**Computed density, Poisson's ratio, longitudinal speed of sound and Young's modulus for crystals of the Cu3Au type**

The density, Poisson's ratio, longitudinal speed of sound and Young's modulus of 11 crystals of the Cu3Au type fill the table below. None of these numbers is measured. SIESTA computes them all with AM05.

\begin{tabular}{lrrrr}
\hline
crystal & density (g/cm³) & Poisson's ratio & longitudinal speed of sound (km/s) & Young's modulus (GPa) \\
\hline
LiLa3 & 5.470 & 0.3628 & 2.7 & 23 \\
NaSn3 & 6.044 & 0.3625 & 3.0 & 32 \\
NaIn3 & 6.075 & 0.3201 & 2.8 & 34 \\
NaCd3 & 6.822 & 0.3337 & 3.0 & 40 \\
NaPb3 & 9.139 & 0.3450 & 2.3 & 30 \\
Cu3Ag & 9.763 & 0.3524 & 4.8 & 141 \\
InAg3 & 10.044 & 0.3723 & 3.6 & 74 \\
Fe3Au & 11.854 & 0.3288 & 4.9 & 191 \\
Ag3Au & 12.754 & 0.3635 & 3.6 & 99 \\
Co3Au & 12.884 & 0.2961 & 5.0 & 244 \\
Ni3Au & 12.925 & 0.3344 & 4.9 & 205 \\
\hline
\end{tabular}

Between LiLa3, at 5.470 g/cm³, and Ni3Au, at 12.925 g/cm³, lie the densities of all the other crystals. Where the density is higher, the Young's modulus tends to be higher too. The trend does not hold for NaPb3 and NaIn3. The density of NaPb3 (9.139 g/cm³) exceeds that of NaIn3 (6.075 g/cm³), while the Young's modulus of NaPb3 (30 GPa) is lower than the 34 GPa of NaIn3. The density barely separates Ag3Au (12.754 g/cm³) from Co3Au (12.884 g/cm³). The Young's modulus does, with 99 GPa against 244 GPa.